# Table of volume per atom, Poisson's ratio and shear modulus for crystals that contain thallium

Here is what I got for 9 crystals that contain thallium. The table lists their volume per atom, Poisson's ratio and shear modulus, all calculated with SevenNet-0+D3(BJ) in SevenNet 0.13.0.

| crystal | volume per atom (Å³) | Poisson's ratio | shear modulus (GPa) |
|---|---|---|---|
| GaTlSeS (P3m1) | 25.271 | 0.3548 | 12 |
| Al2GaTl3TeSe5 (Cm) | 28.448 | 0.3167 | 10 |
| Al3Tl3TeSe5 (Cm) | 28.428 | 0.3207 | 12 |
| BaSrTl4O4 (P2/m) | 22.133 | 0.3772 | 9 |
| SrTl2O2 (R-3m) | 21.170 | 0.3534 | 12 |
| NbTlO4 (P2/c) | 12.932 | 0.3732 | 36 |
| AlGa2Tl3TeSe5 (Cm) | 28.373 | 0.3369 | 11 |
| BaTl2O2 (R-3m) | 23.092 | 0.4024 | 7 |
| LuTlAsCl (R3m) | 27.408 | 0.3283 | 14 |

Al2GaTl3TeSe5 has the largest volume per atom in the table at 28.448 Å³, and NbTlO4 has the smallest volume per atom at 12.932 Å³. Crystals with a larger volume per atom mostly have a lower Poisson's ratio, though not in every case.

One case that doesn't fit is BaTl2O2 compared with SrTl2O2. The volume per atom of BaTl2O2 is 23.092 Å³ and that of SrTl2O2 is 21.170 Å³, but the Poisson's ratio of BaTl2O2 (0.4024) is higher than the 0.3534 of SrTl2O2. I get a mean volume per atom of 19.832 Å³ for the 4 crystals that contain oxygen and 27.586 Å³ for all others.